**Results for films that contain fluorine: minimum direct gap, electron affinity and ionisation energy**

I computed the minimum direct gap, electron affinity and ionisation energy for 9 films that contain fluorine with PBE, using CP2K 2026.2, and collect the results in the following table.

```
crystal,crystal structure,film,minimum direct gap (eV),electron affinity (eV),ionisation energy (eV)
K3Ca3C3S2O7F3(11-20),–,"8 Å, S at the surface",3.288,1.952,5.240
Ca2HF3(010),–,"8 Å, H at the surface",3.787,2.211,5.507
K2PtF6(10-10),P-3m1,10.2 Å,2.517,3.306,5.820
Mg2Zn2ClF7(100),–,"13 Å, Cl at the surface",1.452,5.505,6.955
BaF2(111),fluorite,10.8 Å,6.131,1.113,7.218
CsKY2F8(11-20),–,"8 Å, Cs at the surface",6.481,0.938,7.382
SrCa2Br2F4(110),–,"10 Å, Br at the surface",4.279,3.240,7.520
KYF4(11-20),–,"8 Å, K at the surface",6.460,1.224,7.676
LuF3(11-20),P-3m1,3.9 Å,6.750,2.140,8.890
```

The minimum direct gap ranges from 1.452 eV for Mg2Zn2ClF7(100) up to 6.750 eV for LuF3(11-20). Crystals with a larger minimum direct gap mostly have a higher ionisation energy as well. I note an exception in K3Ca3C3S2O7F3(11-20) and Mg2Zn2ClF7(100): K3Ca3C3S2O7F3(11-20) has the larger minimum direct gap (3.288 eV, against 1.452 eV for Mg2Zn2ClF7(100)), while its ionisation energy of 5.240 eV is lower than the 6.955 eV of Mg2Zn2ClF7(100).